**Results for crystals that contain bismuth: minimum direct gap and effective electron mass**

We calculated the minimum direct gap and effective electron mass of 8 crystals that contain bismuth with rSCAN, using VASP. The results are collected in the table. All calculations started from structures that had been relaxed with PBEsol.

| crystal | structure | minimum direct gap (eV) | electron mass (mₑ) |
|---|---|---|---|
| BaLiBi | P-6m2 | 0.701 | 0.116 |
| NaZr2BiO6 | P4/mmm | 2.922 | 0.440 |
| AgBi2S3Cl | P2_1/m | 1.475 | 0.324 |
| ScAl2BiO6 | P-3m1 | 2.937 | 0.458 |
| Ba2TaBiO6 | Pmm2 | 2.608 | 1.145 |
| LiBiO3 | R-3 | 1.793 | 0.379 |
| AgBi2S3Br | P2_1/m | 1.559 | 0.301 |
| CsZr2BiO6 | P4/mmm | 3.085 | 0.395 |

At the top of the range for minimum direct gap was CsZr2BiO6 with 3.085 eV. At the bottom was BaLiBi with 0.701 eV. As a tendency, a larger effective electron mass went with a larger minimum direct gap in this table.

An exception to this was found in Ba2TaBiO6 compared with CsZr2BiO6: 1.145 mₑ against 0.395 mₑ for the effective electron mass, which is larger for Ba2TaBiO6, but 2.608 eV against 3.085 eV for the minimum direct gap, which is smaller for Ba2TaBiO6. The mean minimum direct gap was 2.669 eV among the 5 crystals that contain oxygen and 1.245 eV among the rest.